# Computed effective electron masses for a set of crystals that contain zinc

For 13 crystals that contain zinc, the effective electron masses were calculated with LDA, using GPAW. The results are gathered in the table below. The crystal structures were relaxed beforehand with PBE, a different method from the one used for these values. The mean atomic mass in the table is not a result of the calculations. It follows directly from the formula.

| crystal | structure | mean atomic mass (u) | electron mass (mₑ) |
|---|---|---|---|
| ZnCdTe2 | P3m1 | 108.25 | 0.045 |
| Zn2Cd2Te3Se | Pmm2 | 102.17 | 0.041 |
| BaZn4Pb7S12 | Pm | 93.08 | 0.283 |
| ZnCd2Se2S | I-4m2 | 80.03 | 0.057 |
| Zn3TeSeS | Cm | 72.46 | 0.089 |
| Zn3HgS4 | P3m1 | 65.62 | 0.102 |
| ZnAl2Se4 | I-4 | 62.18 | 0.165 |
| ZnIn4CdO8 | F-43m | 54.65 | 0.151 |
| ZnGeO2 | P3m1 | 42.50 | 0.356 |
| ZnIn2SiO6 | R-3 | 41.91 | 0.213 |
| ZrTiZn2O6 | R-3 | 36.58 | 3.006 |
| ZnSiN2 | R3m | 30.37 | 0.217 |
| Mg2ZnO3 | P-3m1 | 27.00 | 0.300 |

- The effective electron mass of ZrTiZn2O6, 3.006 mₑ, is the largest in the table, while that of Zn2Cd2Te3Se, 0.041 mₑ, is the smallest.
- If we compare the effective electron mass with the mean atomic mass, we see a general tendency for a larger effective electron mass to come with a lower mean atomic mass.
- We should not read too much into this tendency. For BaZn4Pb7S12 the effective electron mass is 0.283 mₑ and for ZnIn4CdO8 it is 0.151 mₑ, so BaZn4Pb7S12 has the larger effective electron mass. Its mean atomic mass, however, is higher, at 93.08 u against 54.65 u.